Computed formation energies of selected crystals of space group Pm-3m that contain silicon

Below are the formation energies of 9 crystals of space group Pm-3m that contain silicon. They were calculated, not measured. The method was PBEsol, and the program was VASP 6.6.1. The mean atomic mass depends only on the formula. It is not an output of the calculations.

| crystal | mean atomic mass (u) | formation energy (eV/atom) |
|---|---|---|
| Sr3SiO | 61 | −1.374 |
| Co3RuSi8 | 42 | −0.506 |
| Ni3RuSi8 | 42 | −0.468 |
| Mg8Si3Pb | 40 | −0.122 |
| CoNi3Si8 | 38 | −0.517 |
| Mg8SiGe3 | 37 | −0.254 |
| Ca3SiO | 33 | −1.560 |
| Mg8Si3Ge | 29 | −0.190 |
| Mg3SiO | 23 | −1.068 |

The formation energy ranges from −1.560 eV/atom for Ca3SiO to −0.122 eV/atom for Mg8Si3Pb. In this table, the formation energy does not follow the mean atomic mass in any clear way. Down the group, the formation energy neither rises nor falls all the way: Mg3SiO −1.068 eV/atom, Ca3SiO −1.560 eV/atom, Sr3SiO −1.374 eV/atom. Split the table into the 3 crystals that contain oxygen and the others. The mean formation energy is −1.334 eV/atom in the first group. It is −0.343 eV/atom in the second.